Calculations with PBE, carried out in VASP, yielded the change in volume per atom, maximum gap near the Fermi level and distance to the site's neighbours of the 10 point defects in crystals that contain tin shown in the table.

```
crystal    crystal structure                      defect  change in volume (%)  max. gap near the Fermi level (eV)  mean distance to neighbours (Å)
TiSnPb2O6               P4mm  Ba-doped, cell of 40 atoms                  0.49                               1.123                           2.7922
Si3Sn                    R3m  Al-doped, cell of 28 atoms                  0.59                               0.245                           2.4943
HfSn3O8                 Pmmm   P-doped, cell of 24 atoms                  5.46                               0.337                           2.4198
Hf2SiSnO8               Pmmm  Bi-doped, cell of 36 atoms                  2.15                               1.365                           2.2486
Mg2Sn3O8              P6_3mc  Li-doped, cell of 26 atoms                  0.79                               1.929                           2.2330
HfGeSn2O8               Cmm2  Sb-doped, cell of 24 atoms                  1.39                               0.914                           2.1139
GeSnO4                  Cmmm   H-doped, cell of 24 atoms                  2.62                               1.212                           2.0733
SnPb2O4             P4_2/mbc  Ta-doped, cell of 28 atoms                  0.27                               1.902                           2.0275
Si3SnO8                 Immm                    8.33% Ga                  1.97                               3.118                           1.9774
SnSe2O6                 Pa-3   V-doped, cell of 36 atoms                 −2.53                               1.908                           1.9403
```

The maximum gap near the Fermi level ranges from 0.245 eV for Al-doped Si3Sn to 3.118 eV for Si3SnO8 with 8.33% Ga. As a rule, crystals whose maximum gap near the Fermi level is larger have a smaller distance to the site's neighbours. An exception is formed by Ba-doped TiSnPb2O6 and P-doped HfSn3O8: Ba-doped TiSnPb2O6 has the larger maximum gap near the Fermi level (1.123 eV against 0.337 eV), yet its distance to the site's neighbours is larger (2.7922 Å against 2.4198 Å). A mean maximum gap near the Fermi level of 0.872 eV is found for the 3 crystals that contain hafnium. The others average 1.634 eV.